Table of ionisation energy, band gap and electron affinity for films that contain nitrogen

I calculated ionisation energy, band gap and electron affinity for 7 films that contain nitrogen with PBEsol, using SIESTA 5.4.2. The results are collected in the table below. Before these calculations, I had relaxed the crystal structures with LDA.

```
crystal,crystal structure,film,ionisation energy (eV),band gap (eV),electron affinity (eV)
Y2ScInN4(11-20),R-3m,5.0 Å,3.0,0.28,2.727
Y2Ga5In3N10(11-20),–,"8 Å, Y at the surface",3.5,1.38,2.101
Sc2Ga5In3N10(11-20),–,"8 Å, Sc at the surface",4.1,1.57,2.543
In4As3N(11-20),R3m,10.2 Å,4.8,0.41,4.421
GaInN2(11-20),–,"8 Å, In at the surface",5.3,0.87,4.404
Al2Ga5In3N10(11-20),–,"8 Å, Al at the surface",5.4,1.17,4.280
Si2GeN4(010),P2_1/m,4.4 Å,5.8,0.65,5.176
```

As a rule, the ionisation energy is higher where the electron affinity is larger, though not in every case. In4As3N(11-20) and Al2Ga5In3N10(11-20) are an exception. In4As3N(11-20) has the larger electron affinity (4.421 eV against 4.280 eV). Yet its ionisation energy is lower, at 4.8 eV against 5.4 eV. Of all the crystals, Si2GeN4(010) has the highest ionisation energy, at 5.8 eV, and Y2ScInN4(11-20) has the lowest, at 3.0 eV.